Here are 15 films with (110) faces, each with its band gap and ionisation energy. The numbers come from calculations with LDA, run in Quantum ESPRESSO 7.5. The crystal structures were relaxed beforehand with PBEsol.

| crystal | crystal structure | film | band gap (eV) | ionisation energy (eV) |
|---|---|---|---|---|
| InP(110) | zinc blende | 8.3 Å | 1.16 | 5.391 |
| ScAlN2(110) | P4/mmm | 4.3 Å | 1.07 | 3.811 |
| NaBr(110) | rock salt | 12.6 Å | 3.45 | 6.174 |
| In2AsP(110) | – | 9 Å, P at the surface | 0.79 | 5.276 |
| SiO2(110) | – | 12 Å, O at the surface | 3.89 | 8.272 |
| CsCl(110) | rock salt | 4.9 Å | 4.44 | 5.918 |
| SiGeO4(110) | I4_1md | 4.3 Å | 3.12 | 8.969 |
| AlAgSe2(110) | I-42d | 10.4 Å | 1.58 | 5.995 |
| LiI(110) | rock salt | 8.4 Å | 3.58 | 6.029 |
| Zn5Se2S3(110) | – | 10 Å, Se at the surface | 1.98 | 5.872 |
| CuCl(110) | zinc blende | 7.5 Å | 1.40 | 5.567 |
| Si(110) | diamond | 11.5 Å, H-capped | 0.86 | 4.796 |
| In2SbAs(110) | – | 9 Å, Sb at the surface | 0.50 | 4.614 |
| PbTe(110) | rock salt | 9.1 Å | 0.77 | 4.937 |
| HfO2(110) | I4_1/amd | 7.0 Å | 3.37 | 6.218 |

As a rule, the band gap is larger where the ionisation energy is higher. Compare SiGeO4(110) with CsCl(110). The ionisation energy is 8.969 eV for SiGeO4(110) and 5.918 eV for CsCl(110). The band gap is 3.12 eV for SiGeO4(110) and 4.44 eV for CsCl(110). So SiGeO4(110) has the higher ionisation energy but the smaller band gap. A similar case involves PbTe(110) and ScAlN2(110). Here PbTe(110) has the higher ionisation energy of the two, 4.937 eV compared with 3.811 eV. But its band gap, 0.77 eV, is smaller than the 1.07 eV found for ScAlN2(110). A similar ionisation energy does not guarantee a similar band gap. AlAgSe2(110) and LiI(110) show this, with ionisation energy values of 5.995 eV and 6.029 eV but band gap values of 1.58 eV and 3.58 eV. Among the crystals, 3 contain oxygen. Their mean ionisation energy is 7.820 eV, compared with 5.365 eV for the others. The ionisation energy spans a range from 3.811 eV for ScAlN2(110) to 8.969 eV for SiGeO4(110).